Each row below is one of 8 crystals of space group Pmmm that contain platinum, with its maximum atomic spin moment and lattice parameter a as calculated by VASP 6.6.1 using PBEsol.

<table>
<tr><th>crystal</th><th>max. spin moment of an atom (μB)</th><th>a (Å)</th></tr>
<tr><td>MnNi2Pt</td><td>3.1</td><td>2.6485</td></tr>
<tr><td>Al8Co3Pt5</td><td>0.8</td><td>3.0512</td></tr>
<tr><td>Mn2FeNi12Pt</td><td>3.2</td><td>3.5162</td></tr>
<tr><td>MnNi5PdPt</td><td>3.3</td><td>3.5379</td></tr>
<tr><td>Ti2CoCu2Pt2Ru</td><td>0.0</td><td>3.5450</td></tr>
<tr><td>Mn2Ni5Pt</td><td>3.2</td><td>3.5770</td></tr>
<tr><td>MnCoNi2Pd2Pt2</td><td>3.6</td><td>3.6248</td></tr>
<tr><td>CoAgPtRu</td><td>1.7</td><td>3.7324</td></tr>
</table>

In this table, maximum atomic spin moment and lattice parameter a do not appear to be related in any clear way. Among the crystals in the table, CoAgPtRu has the largest lattice parameter a at 3.7324 Å, and MnNi2Pt has the smallest at 2.6485 Å.